Calculated minimum direct gaps of crystals of three elements

We calculated the minimum direct gaps of 7 crystals of three elements with PBEsol in ABINIT and give the results in the table. The crystal structures were relaxed beforehand with PBE, a different method from the one used for these values. The mean atomic mass needs no calculation of the crystal. It is fixed by the chemical formula.

| crystal | structure | mean atomic mass (u) | minimum direct gap (eV) |
|---|---|---|---|
| KAuTe5 | Ibam | 125 | 0.47 |
| GaIn3P4 | P-43m | 67 | 0.53 |
| GaCuS2 | I-42d | 49 | 0.58 |
| HfTiO4 | P-4m2 | 48 | 2.38 |
| LiAgF2 | Pmn2_1 | 38 | 1.55 |
| InBO3 | R-3c | 35 | 2.92 |
| NaCoO2 | R-3m | 28 | 0.86 |

On the whole, the minimum direct gap falls as the mean atomic mass rises: where the mean atomic mass is higher, the minimum direct gap tends to be smaller. This does not hold for HfTiO4 against NaCoO2. With 48 u its mean atomic mass is higher than the 28 u of NaCoO2, but its minimum direct gap is larger: 2.38 eV compared with 0.86 eV. No crystal here has a minimum direct gap above that of InBO3, which is 2.92 eV, and none has one below that of KAuTe5, which is 0.47 eV.